### Crystals of space group R3m and their calculated elastic constant C11, elastic constant C33 and elastic constant C13

The table below lists the elastic constant C11, elastic constant C33 and elastic constant C13 of 10 crystals of space group R3m, calculated with PET-OMAD-S in UPET.

```
crystal	C11 (GPa)	C33 (GPa)	C13 (GPa)
MgGeAsP	54.5	100.42	41
Mg5Te3Se2	56.0	58.88	26
In3BAs2P2	99.8	147.87	44
InB3Sb4	129.6	83.96	43
In2PN	134.2	170.86	57
SiGePbC	142.6	163.21	41
Si7Ge	158.4	167.03	44
TaNbSiC	245.4	292.74	168
Y2Sc2InN5	340.9	343.14	93
W3Mo4	410.7	405.47	211
```

In most cases, a higher elastic constant C13 is accompanied by a higher elastic constant C33. The tendency does not hold for InB3Sb4 and SiGePbC. The elastic constant C13 is 43 GPa for InB3Sb4 and 41 GPa for SiGePbC, but the elastic constant C33 of InB3Sb4, 83.96 GPa, is lower than the 163.21 GPa of SiGePbC.